# Computed volume per atom and density for crystals of space group Imm2 that contain selenium

The volume per atom and density shown here for 11 crystals of space group Imm2 that contain selenium were not measured but calculated, with PET-OMAD-S+D3(BJ) as implemented in UPET 0.3.1. Unlike the other columns, the mean atomic mass was derived from the formula of each crystal rather than calculated.

| crystal | mean atomic mass (u) | volume per atom (Å³) | density (g/cm³) |
|---|---|---|---|
| WSeS | 98 | 17.734 | 9.2 |
| Zn3SeS2 | 57 | 19.613 | 4.8 |
| Zn3Se2S | 64 | 20.608 | 5.2 |
| Zn5TeSeS3 | 63 | 20.786 | 5.0 |
| Sc2GeTe2Se2 | 82 | 24.327 | 5.6 |
| Cd3SeS2 | 80 | 25.051 | 5.3 |
| Zn3Te2Se | 88 | 25.104 | 5.8 |
| ZnCd2Se3 | 88 | 25.243 | 5.8 |
| Sc2GeTe3Se | 89 | 25.371 | 5.8 |
| Cd3Se2S | 88 | 26.120 | 5.6 |
| Mg5Te2Se2S | 57 | 27.016 | 3.5 |

Of the crystals in the table, Mg5Te2Se2S had the largest volume per atom, at 27.016 Å³, and WSeS the smallest, at 17.734 Å³. No clear relation between the volume per atom and the mean atomic mass was evident in this table.